# A computational survey of volume per atom and density in crystals of space group P4/mmm

Using optB88-vdW within SIESTA 5.4.2, we calculated the volume per atom and density of 13 crystals of space group P4/mmm. The results are collected in the table. Values of the mean atomic mass follow from the formula of each crystal and are not calculation results.

| crystal | volume per atom (Å³) | mean atomic mass (u) | density (g/cm³) |
|---|---|---|---|
| La2In8Ir | 25.993 | 126 | 8.06 |
| FePt | 14.104 | 125 | 14.77 |
| Zr2TeN | 19.829 | 81 | 6.78 |
| Ba2TaIrO6 | 13.791 | 74 | 8.96 |
| NaSb | 26.554 | 72 | 4.53 |
| Al4Ni3Pt | 12.971 | 60 | 7.67 |
| NbAl2Ni9 | 11.710 | 56 | 7.98 |
| BaSr2Sn3O9 | 14.284 | 54 | 6.30 |
| Ba2ZrTiO6 | 14.020 | 51 | 6.04 |
| Sr2HfTiO6 | 13.181 | 50 | 6.27 |
| SrTi2PbO6 | 12.347 | 49 | 6.54 |
| Sr2NbSnO6 | 13.976 | 48 | 5.74 |
| Li5AgSO2 | 13.616 | 23 | 2.80 |

With some exceptions, the crystals with a higher mean atomic mass also show a higher density. A counterexample is given by NaSb and SrTi2PbO6. With a mean atomic mass of 72 u, NaSb exceeds SrTi2PbO6 (49 u) in this respect, but its density, 4.53 g/cm³, is lower than the 6.54 g/cm³ found for SrTi2PbO6. For NaSb the volume per atom is 26.554 Å³, whereas for SrTi2PbO6 it is 12.347 Å³. This difference outweighs the heavier atoms of NaSb, which is consequently the less dense crystal. The mean atomic mass of La2In8Ir (126 u) is close to that of FePt (125 u), whereas their density values, 8.06 g/cm³ and 14.77 g/cm³, are distinctly different. The highest density in the table, 14.77 g/cm³, belongs to FePt, and the lowest, 2.80 g/cm³, to Li5AgSO2. Calculations of this sort leave open whether all the crystals can be produced, as some of them have not been realised beyond theory.